For each of 10 germanium-doped crystals, the table gives the density of states near the Fermi level, change in volume per atom and distance to the site's neighbours as calculated with LDA in CP2K.

| crystal | crystal structure | defect | DOS within 0.4 eV of the Fermi level (states/eV per atom) | change in volume (%) | mean distance to neighbours (Å) |
|---|---|---|---|---|---|
| Al2InPN2 | P3m1 | Ge-doped, cell of 24 atoms | 0.16 | 4.903 | 2.30 |
| AlBSb2 | R3m | Ge-doped, cell of 28 atoms | 0.13 | 3.586 | 2.72 |
| SiP2 | Pa-3 | Ge-doped, cell of 24 atoms | 0.15 | 1.345 | 2.46 |
| CoNi3Si8 | Cmmm | Ge-doped, cell of 24 atoms | 0.21 | 1.058 | 2.53 |
| Si7C | P-43m | Ge-doped, cell of 32 atoms | 0.08 | 0.468 | 2.10 |
| InAs | rock salt | Ge-doped, cell of 32 atoms | 0.53 | 0.130 | 2.85 |
| YAl2 | cubic Laves | Ge-doped, cell of 24 atoms | 0.47 | -0.443 | 2.76 |
| GaIn2SbAs2 | P3m1 | Ge-doped, cell of 24 atoms | 0.13 | -0.678 | 2.51 |
| SnSb2Te2Se2 | R-3m | Ge-doped, cell of 28 atoms | 0.39 | -1.087 | 2.81 |
| Zr2CuSb3 | P-4m2 | Ge-doped, cell of 24 atoms | 0.56 | -1.277 | 2.76 |

The density of states near the Fermi level ranges from 0.08 states/eV per atom for Ge-doped Si7C to 0.56 states/eV per atom for Ge-doped Zr2CuSb3. Crystals with a larger distance to the site's neighbours tend to have a higher density of states near the Fermi level as well.

The tendency does not hold for Ge-doped AlBSb2 and Ge-doped Al2InPN2. Here the crystal with the larger distance to the site's neighbours, Ge-doped AlBSb2 (2.72 Å against 2.30 Å), has the lower density of states near the Fermi level (0.13 states/eV per atom against 0.16 states/eV per atom). Of the crystals listed, 3 contain silicon. Their mean density of states near the Fermi level is 0.15 states/eV per atom, compared with 0.34 states/eV per atom for the others.